# Crystals that contain tellurium compared by density, volume per atom and band gap

The table lists 8 crystals that contain tellurium with their density, volume per atom and band gap. We calculate all values with r2SCAN in the unnamed plane-wave code.

```
crystal,structure,density (g/cm³),volume per atom (Å³),band gap (eV)
BiTe,CsCl type,9.4,29.75,0.0
PtTeSe,P3m1,9.4,23.55,0.0
Be5Te,P3,3.0,16.18,0.2
MgTe,rock salt,4.8,26.26,1.0
MoTe2,P-1,7.2,26.99,1.1
BaTe,WC type,5.0,44.11,1.9
BaTe,rock salt,5.0,44.05,2.0
BaTe,P6_3/mmc,4.1,54.04,2.4
```

- Group the crystals. Those that contain barium (3 of them) average 2.1 eV in band gap. The remaining ones average 0.5 eV.
- Crystals with a larger band gap mostly have a larger volume per atom as well.
- An exception is MgTe against BiTe. Its band gap is larger (1.0 eV against 0.0 eV), yet its volume per atom is smaller (26.26 Å³ against 29.75 Å³).